### Band gap and ionisation energy of films that contain arsenic

Here 13 films that contain arsenic appear with their band gap and ionisation energy, each computed with PBE+D3 using SIESTA 5.4.2. A relaxation with PBE provides the crystal structures used here.

```
crystal             crystal structure   film  band gap (eV)  ionisation energy (eV)
GaInAsP(11-20)                   P3m1  8.3 Å          1.523                    5.15
Na2LiGaAs2(110)                  Cmce  4.6 Å          0.863                    3.58
Al2AsP(11-20)                     R3m  4.0 Å          2.148                    5.67
Al3As2P(11-20)                   P3m1  4.0 Å          2.102                    5.62
AlGaInAs3(010)                     Cm  8.3 Å          1.333                    5.03
Al5As4P(11-20)                    R3m  8.0 Å          1.223                    5.33
AlInAs2(11-20)                    R3m  8.4 Å          1.317                    5.11
AlGa3Sb2As2(11-20)               P3m1  6.3 Å          0.535                    4.91
Mg2As2O7(110)                    C2/m  5.2 Å          3.139                    7.29
Ga5As3P2(11-20)                   R3m  4.0 Å          1.787                    5.25
AlIn4As4P(11-20)                  R3m  8.6 Å          1.154                    5.02
Al4BiSbAs2(11-20)                 R3m  4.3 Å          1.689                    5.05
Al2In3SbAs4(11-20)                R3m  8.6 Å          1.091                    4.85
```

The band gap ranges from 0.535 eV for AlGa3Sb2As2(11-20) to 3.139 eV for Mg2As2O7(110). In most pairs of crystals, the one with the higher ionisation energy also has the larger band gap. Compare Al5As4P(11-20) with Al4BiSbAs2(11-20): Al5As4P(11-20) has the higher ionisation energy (5.33 eV versus 5.05 eV) but the smaller band gap (1.223 eV versus 1.689 eV).